The following table summarises calculated mean nearest-neighbour distance, density and formation energy for 14 crystals of space group R-3m, obtained with PBEsol in VASP. The column for the mean atomic mass requires no calculation, as its values are determined by the chemical formula alone.

| crystal | mean nearest-neighbour distance (Å) | density (g/cm³) | formation energy (eV/atom) | mean atomic mass (u) |
|---|---|---|---|---|
| Pb5Te2S3 | 3.0338 | 8.1 | −0.462 | 138.74 |
| Ag2Bi | 2.8788 | 10.9 | 0.162 | 141.57 |
| GeSnSe2 | 2.8445 | 6.1 | −0.335 | 87.32 |
| La2Ag17 | 2.8081 | 9.7 | −0.092 | 111.14 |
| La2AlPt3 | 2.7958 | 12.7 | −1.062 | 148.34 |
| LaIr3 | 2.7369 | 16.4 | −0.493 | 178.89 |
| AgIr | 2.7322 | 16.5 | 0.361 | 150.05 |
| Nb2NiIrSi2 | 2.4658 | 8.4 | −0.201 | 82.15 |
| Ag4AsH | 2.2340 | 9.2 | 0.261 | 84.57 |
| Zr3TiN4 | 2.2258 | 7.0 | −1.932 | 47.20 |
| SrZn3O4 | 2.2139 | 6.4 | −1.625 | 43.47 |
| Hf3V2N5 | 2.1507 | 11.5 | −1.631 | 70.74 |
| VGeN2 | 2.1101 | 6.4 | −0.261 | 37.90 |
| MgTi4O8 | 1.9954 | 4.0 | −2.987 | 26.44 |

On the whole, the mean nearest-neighbour distance follows the mean atomic mass, with crystals of higher mean atomic mass mostly showing a larger mean nearest-neighbour distance. Comparing LaIr3 with Pb5Te2S3 shows a departure from the tendency: LaIr3 has the higher mean atomic mass (178.89 u versus 138.74 u) but the smaller mean nearest-neighbour distance (2.7369 Å versus 3.0338 Å).